Calculated maximum atomic spin moment and work function of films with (10-10) faces

For 18 films with (10-10) faces, the following table gives the maximum atomic spin moment and work function as calculated with PBE in VASP 6.6.1.

```
crystal            crystal structure                     film  max. spin moment of an atom (μB)  work function (eV)
Lu2Sc4V3N9(10-10)                  –   8 Å, Lu at the surface                              0.48                3.36
Ti2CrN3(10-10)                 P-3m1                    5.2 Å                              1.03                3.72
Hf2CrN3(10-10)                 P-3m1                   11.0 Å                              1.97                3.78
MnZn3O4(10-10)                     –  11 Å, Mn at the surface                              4.26                3.83
AlCo(10-10)                     R-3m                    4.7 Å                              1.44                4.29
TaCo2(10-10)                P6_3/mmc                    8.3 Å                              0.77                4.29
Co2Pd(10-10)                P6_3/mmc                   14.5 Å                              2.03                4.46
MnPtTe2(10-10)                 P-3m1                    3.7 Å                              4.28                4.50
FeCo4(10-10)                       –  11 Å, Fe at the surface                              2.79                4.54
Co2Rh(10-10)               CdI2 type                    6.8 Å                              1.96                4.60
Mn3CdTe4(10-10)                P-3m1                    7.3 Å                              3.94                4.67
Sc4V3In2N9(10-10)                  –   8 Å, In at the surface                              1.04                4.69
FeRu4(10-10)                       –  12 Å, Fe at the surface                              2.66                4.73
Fe4Ni3Ru2(10-10)                   –  10 Å, Ru at the surface                              2.62                4.76
Co(10-10)                   P6_3/mmc                    8.6 Å                              1.81                4.79
CrSb(10-10)                        –  10 Å, Sb at the surface                              3.13                4.81
NiPd(10-10)                     R-3m                    6.2 Å                              0.88                4.88
FeSe(10-10)                NiAs type                   13.3 Å                              2.69                5.08
```

MnPtTe2(10-10) has the largest maximum atomic spin moment in the table, 4.28 μB, and Lu2Sc4V3N9(10-10) has the smallest, 0.48 μB. In this table, the work function does not follow the maximum atomic spin moment in any clear way. A close match in maximum atomic spin moment, 1.97 μB for Hf2CrN3(10-10) and 1.96 μB for Co2Rh(10-10), comes here with a clear gap in work function, 3.78 eV against 4.60 eV.